The table lists outward shift of the neighbours and maximum shift of a host atom for 9 point defects in crystals that contain bismuth, calculated with PET-OMAD-S in UPET.

| crystal | crystal structure | defect | mean outward shift of neighbours (Å) | max. shift of a host atom (Å) |
|---|---|---|---|---|
| Ga3BiP2 | I-4m2 | Ga vacancy (next to 2 Bi and 2 P), cell of 29 atoms | -0.30 | 0.461 |
| GeBiSbTe4 | – | Te vacancy (next to 3 Bi and 3 Ge), sheet, cell of 27 atoms | -0.12 | 0.236 |
| Bi2TeSe2 | – | Se-on-Te antisite, sheet, cell of 35 atoms | -0.10 | 0.102 |
| Nb6BiSb | Pm-3 | Bi vacancy, cell of 31 atoms | -0.07 | 0.074 |
| Ge2BiSbTe5 | Cm | Te vacancy (site 4 of 5), cell of 35 atoms | -0.05 | 0.464 |
| BiSbTeSe2 | – | Se vacancy (next to 1 Bi and 2 Sb), sheet, cell of 19 atoms | -0.04 | 0.163 |
| BiSbTe3 | – | Bi-on-Sb antisite, sheet, cell of 20 atoms | 0.05 | 0.075 |
| PtBiTe | P2_13 | Te-on-Pt antisite, cell of 24 atoms | 0.22 | 0.263 |
| AlInBiAs | Pmm2 | Bi-on-Al antisite, cell of 32 atoms | 0.30 | 0.373 |

Maximum shift of a host atom ranges from 0.074 Å for the Bi vacancy in Nb6BiSb to 0.464 Å for the Te vacancy in Ge2BiSbTe5. Sorting by outward shift of the neighbours leaves the maximum shift of a host atom without a clear pattern.